### Change in volume per atom and distance to the site's neighbours of point defects in crystals that contain nitrogen

The table lists the change in volume per atom and distance to the site's neighbours of 12 point defects in crystals that contain nitrogen. All values were calculated with PET-OMat-S in UPET 0.3.1.

```json
[
  {"crystal": "ZrHf5N6", "crystal structure": "P-6m2", "defect": "16.7% B", "change in volume (%)": 3.2, "mean distance to neighbours (Å)": 2.335},
  {"crystal": "LaNiBN", "crystal structure": "P4/nmm", "defect": "Zn-doped, cell of 32 atoms", "change in volume (%)": 1.2, "mean distance to neighbours (Å)": 2.288},
  {"crystal": "Zr3HfC2N2", "crystal structure": "Cm", "defect": "25% S", "change in volume (%)": 5.5, "mean distance to neighbours (Å)": 2.495},
  {"crystal": "AlN", "crystal structure": "wurtzite", "defect": "4.17% Pb, +1% biaxial strain in the (0001) plane", "change in volume (%)": 1.4, "mean distance to neighbours (Å)": 2.154},
  {"crystal": "CdCN2", "crystal structure": "R-3m", "defect": "12.5% Ga", "change in volume (%)": -3.4, "mean distance to neighbours (Å)": 2.144},
  {"crystal": "Al3Ga3P2N4", "crystal structure": "Cm", "defect": "25% C", "change in volume (%)": -5.0, "mean distance to neighbours (Å)": 1.970},
  {"crystal": "HfTi2CN2", "crystal structure": "Imm2", "defect": "Fe-doped, cell of 30 atoms", "change in volume (%)": -0.2, "mean distance to neighbours (Å)": 2.248},
  {"crystal": "TiNbN2", "crystal structure": "Pmm2", "defect": "25% C", "change in volume (%)": 1.8, "mean distance to neighbours (Å)": 2.221},
  {"crystal": "Hf4N3", "crystal structure": "R3m", "defect": "25% Zr", "change in volume (%)": 1.1, "mean distance to neighbours (Å)": 2.271},
  {"crystal": "AlIn3N4", "crystal structure": "P-43m", "defect": "Pb-doped, cell of 32 atoms", "change in volume (%)": 3.7, "mean distance to neighbours (Å)": 2.240},
  {"crystal": "GaIn3N4", "crystal structure": "P-43m", "defect": "6.25% C", "change in volume (%)": 0.5, "mean distance to neighbours (Å)": 2.126},
  {"crystal": "NbVCN", "crystal structure": "R3m", "defect": "B-doped, cell of 28 atoms", "change in volume (%)": 0.5, "mean distance to neighbours (Å)": 2.178}
]
```

Zr3HfC2N2 with 25% S has the largest distance to the site's neighbours here, 2.495 Å. Al3Ga3P2N4 with 25% C has the smallest, 1.970 Å. Crystals with a larger change in volume per atom mostly have a larger distance to the site's neighbours as well. This is a tendency, not a strict rule. One exception is AlN with 4.17% Pb against Fe-doped HfTi2CN2. AlN with 4.17% Pb has the larger change in volume per atom (1.4 % against -0.2 %). Yet its distance to the site's neighbours is smaller: 2.154 Å against 2.248 Å. Among the crystals that contain hafnium, 4 in all, the mean distance to the site's neighbours is 2.337 Å. Among the remaining ones it is 2.165 Å.